**Computed values of effective electron mass and band gap for crystals of 5 elements**

This table records the effective electron mass and band gap calculated for 13 crystals of 5 elements. The unnamed code was used with r2SCAN+D3(BJ)-ATM throughout.

<table>
<tr><th>crystal</th><th>structure</th><th>electron mass (mₑ)</th><th>band gap (eV)</th></tr>
<tr><td>LaTaSiGeO8</td><td>I-4m2</td><td>2.4</td><td>3.61</td></tr>
<tr><td>Cd2Bi2BrClO4</td><td>Pm</td><td>0.6</td><td>3.29</td></tr>
<tr><td>Mg3ZnSiSnO8</td><td>R3m</td><td>0.3</td><td>3.05</td></tr>
<tr><td>ZrHf2Si4SnO16</td><td>Immm</td><td>0.8</td><td>2.78</td></tr>
<tr><td>Y2AlGa2InN6</td><td>P1</td><td>0.4</td><td>2.64</td></tr>
<tr><td>MgZn3SiSnO8</td><td>R3m</td><td>0.3</td><td>2.33</td></tr>
<tr><td>MgZnSiGeP4</td><td>I-4</td><td>0.5</td><td>1.57</td></tr>
<tr><td>Zn3Al3SbAs2Se3</td><td>Cm</td><td>0.1</td><td>1.54</td></tr>
<tr><td>As2SeSBrCl</td><td>Pm</td><td>0.4</td><td>1.47</td></tr>
<tr><td>TeH5C9ClO</td><td>P-1</td><td>3.1</td><td>1.03</td></tr>
<tr><td>CdCu3SiSnO8</td><td>R3m</td><td>2.2</td><td>0.96</td></tr>
<tr><td>Ga2CuPSeS</td><td>C222_1</td><td>0.1</td><td>0.76</td></tr>
<tr><td>Cs4GeSnI7Cl5</td><td>P1</td><td>0.4</td><td>0.75</td></tr>
</table>

In this set of crystals, the band gap gave no clear indication of the effective electron mass. Averaged over the 7 crystals that contain oxygen, the band gap was 2.44 eV. For the rest it was 1.46 eV.